**Crystals of three elements: volume per atom, formation energy and density**

Let us work through a set of 13 crystals of three elements. Their volume per atom, formation energy and density were calculated with the unnamed plane-wave code at the r2SCAN level and are listed below. The mean atomic mass is not a result of the calculations. It follows directly from the chemical formula.

\begin{tabular}{lrrrr}
\hline
crystal & mean atomic mass (u) & volume per atom (Å³) & formation energy (eV/atom) & density (g/cm³) \\
\hline
MgZn2Te3 (P6\_3mc) & 89.6 & 30.285 & -0.7070 & 4.9 \\
AlIrO4 (I4\_1md) & 47.2 & 9.726 & -1.8779 & 8.1 \\
CsSnI3 (cubic perovskite) & 126.5 & 48.198 & -1.1862 & 4.4 \\
ZnTe2O5 (Pbcn) & 50.1 & 14.651 & -1.2118 & 5.7 \\
Hg2TeS (P-4m2) & 140.2 & 30.583 & -0.1812 & 7.6 \\
MoTe3O12 (P4/m) & 41.9 & 12.807 & -1.1260 & 5.4 \\
Cs4TlCl5 (I4) & 91.3 & 41.055 & -2.0285 & 3.7 \\
Zr3NbO8 (Pmmm) & 41.2 & 10.807 & -3.3847 & 6.3 \\
Hg4Se3S (P3m1) & 133.9 & 28.682 & -0.2394 & 7.8 \\
Hf2AlN (R-3m) & 99.5 & 15.700 & -1.1016 & 10.5 \\
ZnHgS2 (P4/mmm) & 82.5 & 18.845 & -0.3026 & 7.3 \\
CuInS2 (I-42d) & 60.6 & 21.211 & -0.6595 & 4.7 \\
IrW3O8 (Immm) & 72.6 & 11.117 & -1.7429 & 10.9 \\
\hline
\end{tabular}

In most rows, the mean atomic mass is higher when the volume per atom is larger. This is a tendency rather than a strict rule. Compare Cs4TlCl5 and Hg4Se3S. Cs4TlCl5 has the larger volume per atom, 41.055 Å³ against 28.682 Å³. But its mean atomic mass, 91.3 u, is lower than the 133.9 u of Hg4Se3S.

A further exception is found with MgZn2Te3 and Hf2AlN. Of the two, MgZn2Te3 has the larger volume per atom, 30.285 Å³ compared with 15.700 Å³ for Hf2AlN, but its mean atomic mass is lower, at 89.6 u against 99.5 u. The 5 crystals that contain oxygen have a mean volume per atom of 11.822 Å³. For the others, the mean is 29.320 Å³. Look at MgZn2Te3 next to Hg2TeS: a volume per atom of 30.285 Å³ against 30.583 Å³ is hardly a difference, but a mean atomic mass of 89.6 u against 140.2 u clearly is. The largest volume per atom in the table belongs to CsSnI3 (48.198 Å³). The smallest belongs to AlIrO4 (9.726 Å³).